# Mean nearest-neighbour distance and band gap of crystals of space group P6_3/mmc that contain lithium

The table below lists 8 crystals of space group P6_3/mmc that contain lithium with their mean nearest-neighbour distance and band gap, all of them calculated with PBE in GPAW 26.7.0.

| crystal | mean nearest-neighbour distance (Å) | band gap (eV) |
|---|---|---|
| SrLi4 | 3.052 | 0.00 |
| LiAgSn | 2.861 | 0.00 |
| Li3Bi | 2.770 | 0.44 |
| Li3Sb | 2.707 | 0.51 |
| Li3As | 2.559 | 0.65 |
| Li3P | 2.485 | 0.73 |
| Li3N | 2.073 | 1.24 |
| LiBeAs | 2.422 | 1.34 |

If you sort by band gap, the mean nearest-neighbour distances tend to drop as you go, so a larger band gap mostly goes with a smaller mean nearest-neighbour distance. Compare LiBeAs with Li3N. The band gap is larger for LiBeAs (1.34 eV against 1.24 eV), but the mean nearest-neighbour distance of LiBeAs is larger (2.422 Å against 2.073 Å).

Compared with measurement, band gaps from PBE usually come out too small.